**Table of work function, density of states near the Fermi level and surface energy for films that contain titanium**

The table below gives the work function, density of states near the Fermi level and surface energy of 6 films that contain titanium, calculated with PBEsol in the unnamed code.

| crystal | crystal structure | film | work function (eV) | DOS within 0.2 eV of the Fermi level (states/eV per atom) | surface energy (J/m²) |
|---|---|---|---|---|---|
| TiNbSi4(010) | Amm2 | 3.5 Å | 4.70 | 0.99 | 2.3 |
| ZrTiSi2(100) | P2_1/m | 15.4 Å | 3.60 | 0.52 | 2.0 |
| Ti2In5(100) | P4/mbm | 9.9 Å | 3.87 | 0.97 | 1.3 |
| TiCo3(111) | Cu3Au type | 8.2 Å | 4.93 | 1.06 | 2.6 |
| TiB2(10-11) | P6/mmm | 8.1 Å | 4.64 | 0.25 | 3.5 |
| HfTi2CN2(110) | I4/mmm | 4.4 Å | 2.79 | 0.47 | 1.6 |

There is a general tendency for the work function to be larger where the density of states near the Fermi level is higher. This does not hold for ZrTiSi2(100) and TiB2(10-11). The density of states near the Fermi level of ZrTiSi2(100) is higher, at 0.52 states/eV per atom against 0.25 states/eV per atom, but its work function is smaller, at 3.60 eV against 4.64 eV. In the table, TiCo3(111) has the largest work function and HfTi2CN2(110) the smallest work function, with values of 4.93 eV and 2.79 eV respectively.